Calculated values of density of states near the Fermi level and surface energy are given for 9 films with (100) faces. All calculations were carried out in the unnamed plane-wave code at the r2SCAN level.

```
crystal         crystal structure    film  DOS within 0.2 eV of the Fermi level (states/eV per atom)  surface energy (J/m²)
V2CoRhGe2(100)             Pmn2_1   5.6 Å                                                        0.9                  2.024
TaW2Si6(100)                 C2/m   4.0 Å                                                        0.8                  2.153
ZrTiSi2(100)               P2_1/m   5.1 Å                                                        0.6                  1.866
InAgSe2(100)               P4/nmm   5.9 Å                                                        0.6                  0.583
Zn3Ru(100)                 I4/mmm   7.4 Å                                                        0.6                  1.829
TiWO4(100)                  I-4m2   5.8 Å                                                        0.5                  1.402
TaMoO4(100)                  Cmmm  13.9 Å                                                        0.5                  0.919
CoNi2Si6(100)              I4/mmm   3.8 Å                                                        0.5                  1.640
Ni2SiGe(100)                 P2_1   9.2 Å                                                        0.3                  0.581
```

When the crystals are compared in pairs, the one with the higher surface energy usually also has the higher density of states near the Fermi level. Compare CoNi2Si6(100) and InAgSe2(100): the surface energy is higher for CoNi2Si6(100) (1.640 J/m² against 0.583 J/m²), whereas the density of states near the Fermi level of CoNi2Si6(100) is lower (0.5 states/eV per atom against 0.6 states/eV per atom). This does not follow the tendency. The lowest surface energy was calculated for Ni2SiGe(100), 0.581 J/m², whereas TaW2Si6(100) reaches the highest surface energy in the set, 2.153 J/m².